Calculated formation energy, volume per atom, band gap and density of crystals that contain indium

The formation energy, volume per atom, band gap and density shown here for 11 crystals that contain indium were not measured but calculated, with MS0 as implemented in VASP.

| crystal | structure | formation energy (eV/atom) | volume per atom (Å³) | band gap (eV) | density (g/cm³) |
|---|---|---|---|---|---|
| InAu | NiAs type | -0.329 | 21.722 | 0.00 | 11.917 |
| Ga2In2AsN3 | R3m | -0.034 | 16.153 | 0.00 | 6.245 |
| InSe | I4/mmm | -0.438 | 25.008 | 0.00 | 6.434 |
| Ga2In2Sb3As | R3m | -0.116 | 30.378 | 0.00 | 5.530 |
| InAu2Sn | P-6m2 | -0.329 | 21.729 | 0.00 | 11.988 |
| InAu2Pd | P4/mmm | -0.327 | 16.907 | 0.00 | 15.105 |
| InCuAu2 | P4/mmm | -0.135 | 16.378 | 0.00 | 14.506 |
| InNiAu2 | P4/mmm | -0.101 | 15.946 | 0.00 | 14.773 |
| Al4In2Sb4AsP | Cm | -0.243 | 28.584 | 0.23 | 4.505 |
| TiInAu | half-Heusler | -0.487 | 20.423 | 0.54 | 9.748 |
| InCd2AgSe4 | I-42m | -0.518 | 28.515 | 0.54 | 5.557 |

The volume per atom was largest for Ga2In2Sb3As, at 30.378 Å³, and smallest for InNiAu2, at 15.946 Å³. In most cases, a larger volume per atom was accompanied by a lower density.

A comparison of InAu2Sn and Ga2In2AsN3 gave a contrary result: InAu2Sn had a larger volume per atom (21.729 Å³, against 16.153 Å³ for Ga2In2AsN3), but its density was higher (11.988 g/cm³, against 6.245 g/cm³). InAu2Sn was denser than Ga2In2AsN3 even though its atoms occupied more volume. The explanation was the mean atomic mass, which was 156.87 u for InAu2Sn compared with 60.75 u for Ga2In2AsN3. Averaged over the 6 crystals that contain gold, the volume per atom was 18.851 Å³, compared with 25.728 Å³ for the remaining crystals. A similar volume per atom did not imply a similar density: Ga2In2AsN3 and InCuAu2, with 16.153 Å³ and 16.378 Å³, had a density of 6.245 g/cm³ and 14.506 g/cm³ respectively.